This table lists 17 crystals that contain silver with their Debye temperature and formation energy. All values were calculated with r2SCAN in the unnamed plane-wave code.

| crystal | structure | elastic Debye temperature (K) | formation energy (eV/atom) |
|---|---|---|---|
| CuAgSi4P6 | Cm | 488.33 | −0.20 |
| Al4Ni3Ag | P4/mmm | 468.02 | −0.48 |
| VAgO3 | Fd-3m | 432.59 | −1.69 |
| LiTaNbAgO6 | R3 | 408.55 | −2.49 |
| AgMo3 | Cu3Au type | 398.45 | 0.45 |
| Al3CuAg | P3m1 | 365.29 | −0.05 |
| TiAlAg2 | P4/mmm | 336.19 | −0.03 |
| TiAlAg2 | P4mm | 333.65 | −0.15 |
| LaAg3B2 | P6/mmm | 323.35 | 0.43 |
| Sc3AgN | Pm-3m | 293.36 | −1.01 |
| Ga2CuAgSe4 | I-4 | 243.05 | −0.55 |
| Ga2CuAgTe2Se2 | C2 | 223.10 | −0.42 |
| ThAg2 | P6/mmm | 216.98 | −0.16 |
| In2Ag2SeS3 | C2 | 193.55 | −0.58 |
| ThLaAg4 | P6/mmm | 184.89 | −0.21 |
| MgAg2SnTe3S | Cc | 169.93 | −0.44 |
| Ag4Br3Cl | P-43m | 69.69 | −0.53 |

As far as this table goes, formation energy does not follow Debye temperature in any clear way.